Computed mean nearest-neighbour distance, density and effective electron mass for crystals of four elements

Listed below are 6 crystals of four elements together with their mean nearest-neighbour distance, density and effective electron mass, as calculated with PBEsol+D3(BJ) using VASP. Unlike the other columns, the mean atomic mass is obtained from the formula rather than from the calculations. The calculations say nothing about whether these crystals can all be made. Some of them exist only on paper.

```json
[
  {"crystal": "LaBi2ClO4", "structure": "P4/mmm", "mean atomic mass (u)": 82.0, "mean nearest-neighbour distance (Å)": 2.40, "density (g/cm³)": 8.10, "electron mass (mₑ)": 0.247},
  {"crystal": "Al2In4As5P", "structure": "P3m1", "mean atomic mass (u)": 76.6, "mean nearest-neighbour distance (Å)": 2.50, "density (g/cm³)": 5.06, "electron mass (mₑ)": 0.046},
  {"crystal": "MgCdHgTe3", "structure": "P3m1", "mean atomic mass (u)": 120.0, "mean nearest-neighbour distance (Å)": 2.77, "density (g/cm³)": 6.07, "electron mass (mₑ)": 0.041},
  {"crystal": "Al2In2SbAs3", "structure": "Pm", "mean atomic mass (u)": 78.8, "mean nearest-neighbour distance (Å)": 2.50, "density (g/cm³)": 5.00, "electron mass (mₑ)": 0.052},
  {"crystal": "Cd4TeSe2S", "structure": "P-42m", "mean atomic mass (u)": 95.9, "mean nearest-neighbour distance (Å)": 2.58, "density (g/cm³)": 5.72, "electron mass (mₑ)": 0.059},
  {"crystal": "SiGeSn2O8", "structure": "Immm", "mean atomic mass (u)": 38.8, "mean nearest-neighbour distance (Å)": 1.86, "density (g/cm³)": 6.26, "electron mass (mₑ)": 0.233}
]
```

The largest effective electron mass in the table belongs to LaBi2ClO4 (0.247 mₑ), the smallest to MgCdHgTe3 (0.041 mₑ). A crystal with a larger effective electron mass usually has a smaller mean nearest-neighbour distance, with some exceptions. The trend does not hold for Cd4TeSe2S and Al2In4As5P. Although the effective electron mass of Cd4TeSe2S is larger, at 0.059 mₑ compared with 0.046 mₑ, its mean nearest-neighbour distance is larger: 2.58 Å against 2.50 Å.